Using PBE as implemented in CP2K, the maximum atomic spin moment and formation energy were calculated for 16 crystals of space group R3m. The results are shown below. No calculation is needed for the mean atomic mass, which is determined by the formula alone.

| crystal | max. spin moment of an atom (μB) | mean atomic mass (u) | formation energy (eV/atom) |
|---|---|---|---|
| Mn2NiAuBi2 | 4.7 | 131 | 0.00 |
| Mn2NiAuPb2 | 4.5 | 130 | 0.10 |
| VGe2Pb | 2.7 | 101 | 0.33 |
| LaFeSe3 | 3.1 | 86 | -0.89 |
| Rb4MoSe3S | 1.7 | 79 | -0.84 |
| MgCr4Se8 | 3.3 | 66 | -0.62 |
| TaCrCN | 2.3 | 65 | -0.62 |
| BiFeO3 | 3.9 | 63 | -1.11 |
| Al3Fe3Te4O4 | 3.3 | 59 | -0.69 |
| LaFeS3 | 3.1 | 58 | -1.10 |
| LaFeO3 | 3.9 | 49 | -2.34 |
| NaCrSeS | 3.4 | 47 | -0.94 |
| Al3Fe3Se4O4 | 3.1 | 45 | -0.98 |
| MgCr4S8 | 3.2 | 38 | -0.80 |
| FeAsO3 | 4.0 | 36 | -1.12 |
| AlFeAs2O6 | 4.2 | 33 | -1.53 |

Of the crystals in the table, Mn2NiAuBi2 has the largest maximum atomic spin moment, 4.7 μB, and Rb4MoSe3S the smallest, 1.7 μB. Comparing the maximum atomic spin moment and the formation energy column, we find no clear trend between them. A mean maximum atomic spin moment of 2.9 μB is found for the 4 crystals that contain sulfur, and one of 3.6 μB for the rest.